Calculated band gap and maximum zone-centre phonon frequency without LO shift are tabulated for 8 crystals that contain germanium. Calculations were done with revPBE in VASP. The mean atomic mass is given by the chemical formula alone and was not calculated.

| crystal | mean atomic mass (u) | band gap (eV) | max. phonon at Γ, no LO shift (cm⁻¹) |
|---|---|---|---|
| Sr2HfGeO6 (Fm-3m) | 52.2 | 4.02 | 786.6 |
| Si5Ge (Imm2) | 35.5 | 0.64 | 488.3 |
| Si2Ge (P3m1) | 42.9 | 0.64 | 468.3 |
| Si7Ge (P-4m2) | 33.7 | 0.61 | 488.8 |
| Si3Ge (P3m1) | 39.2 | 0.49 | 476.2 |
| RuGe (CsCl type) | 86.8 | 0.00 | 150.7 |
| NbGe2 (I4/mmm) | 79.4 | 0.00 | 209.8 |
| SiGe7 (Amm2) | 67.1 | 0.00 | 358.5 |

Where the band gap is larger, the maximum zone-centre phonon frequency without LO shift is usually higher as well. Against this trend, the maximum zone-centre phonon frequency without LO shift of Si2Ge (468.3 cm⁻¹) is lower than that of Si7Ge (488.8 cm⁻¹), even though the band gap of Si2Ge (0.64 eV) is larger than that of Si7Ge (0.61 eV).